Comparison of crystals that contain bismuth by formation energy, entropy at 298 K and shear modulus

Listed are 6 crystals that contain bismuth together with their formation energy, entropy at 298 K and shear modulus. The numbers come from calculations with PET-OMAD-S, run in UPET 0.3.1.

\begin{tabular}{lrrrr}
\hline
crystal & structure & formation energy (eV/atom) & entropy at 298 K (J/(K·mol of atoms)) & shear modulus (GPa) \\
\hline
Li9BiSb2 & Immm & -0.628 & 28.8 & 21.4 \\
ScBi & rock salt & -0.742 & 40.3 & 35.0 \\
Y4Bi3As & Pm-3m & -1.065 & 42.8 & 36.2 \\
KCdBi & P4/nmm & -0.329 & 50.9 & 11.5 \\
KBi2 & cubic Laves & -0.326 & 56.7 & 11.9 \\
RbBi2 & cubic Laves & -0.332 & 59.0 & 12.3 \\
\hline
\end{tabular}

Of all entries, KBi2 has the highest formation energy (-0.326 eV/atom) and Y4Bi3As has the lowest formation energy (-1.065 eV/atom). As a rough rule in this set, the higher the shear modulus, the lower the formation energy, with some pairs breaking the pattern. There are exceptions, KBi2 among them. Its shear modulus (11.9 GPa) is higher than that of KCdBi (11.5 GPa), while its formation energy (-0.326 eV/atom) is higher than that of KCdBi (-0.329 eV/atom).